Here we look at 8 point defects in crystals that contain silicon. Their substitution energy, density of states near the Fermi level and distance to the site's neighbours were calculated with PBE, using the unnamed plane-wave code, and are collected in the table.

| crystal | crystal structure | defect | substitution energy (eV) | DOS within 0.4 eV of the Fermi level (states/eV per atom) | mean distance to neighbours (Å) |
|---|---|---|---|---|---|
| ZnSiCS | R3m | P-doped, cell of 28 atoms | −1.70 | 0.23 | 2.146 |
| LaCu2Si2 | I4/mmm | Pt-doped, cell of 25 atoms | −1.21 | 0.31 | 2.456 |
| NbSiC2 | P3m1 | P-doped, cell of 32 atoms | −0.33 | 0.29 | 2.219 |
| SiGe2Sn | Pm | Al-doped, cell of 24 atoms | −0.05 | 0.14 | 2.509 |
| Ni5Pt3Si8 | Pm | Mn-doped, cell of 32 atoms | 0.14 | 0.31 | 2.545 |
| VSi2 | P6_422 | As-doped, cell of 27 atoms | 0.65 | 0.48 | 2.615 |
| NbReSi | P-62m | As-doped, cell of 27 atoms | 1.23 | 0.51 | 2.589 |
| Co4NiSi10 | C2/m | Au-doped, cell of 30 atoms | 2.15 | 0.24 | 2.530 |

On the whole, a higher substitution energy goes with a larger distance to the site's neighbours in this table. Not every pair follows this. Although Au-doped Co4NiSi10 has a higher substitution energy than As-doped VSi2 (2.15 eV against 0.65 eV), its distance to the site's neighbours is smaller (2.530 Å against 2.615 Å). The substitution energy ranges from −1.70 eV for P-doped ZnSiCS up to 2.15 eV for Au-doped Co4NiSi10. The defects are neutral, and their energies are for atoms exchanged with the pure elements.